The density of states near the Fermi level and work function given here for 6 films that contain silicon are computed values. They come from PBEsol+SOC calculations carried out with GPAW 26.7.0. All calculations start from structures that PBEsol had already relaxed.

```
crystal           crystal structure                    film  DOS within 0.2 eV of the Fermi level (states/eV per atom)  work function (eV)
Zr2Pt6Si3Ge(100)                  –  7 Å, Zr at the surface                                                      0.424                 3.1
Re2SiGe(001)                   P2_1                   9.7 Å                                                      0.690                 4.7
Pt6Si3GeSn2(100)                  –  7 Å, Sn at the surface                                                      0.355                 4.3
Si6SnC(11-20)                   R3m                  11.2 Å                                                      0.256                 4.2
Ti2Pt6Si3Ge(100)                  –  7 Å, Ti at the surface                                                      0.546                 4.6
MoSiGe(110)                    I4mm                  11.5 Å                                                      0.536                 4.3
```

Of all crystals listed, Re2SiGe(001) has the largest work function (4.7 eV). Zr2Pt6Si3Ge(100) has the smallest work function (3.1 eV). There is a tendency for work function and density of states near the Fermi level to move in the same direction. Crystals with a larger work function mostly show a higher density of states near the Fermi level. Pt6Si3GeSn2(100) and Zr2Pt6Si3Ge(100) run against this trend. Pt6Si3GeSn2(100) has the larger work function (4.3 eV against 3.1 eV). Yet its density of states near the Fermi level is lower, at 0.355 states/eV per atom against 0.424 states/eV per atom.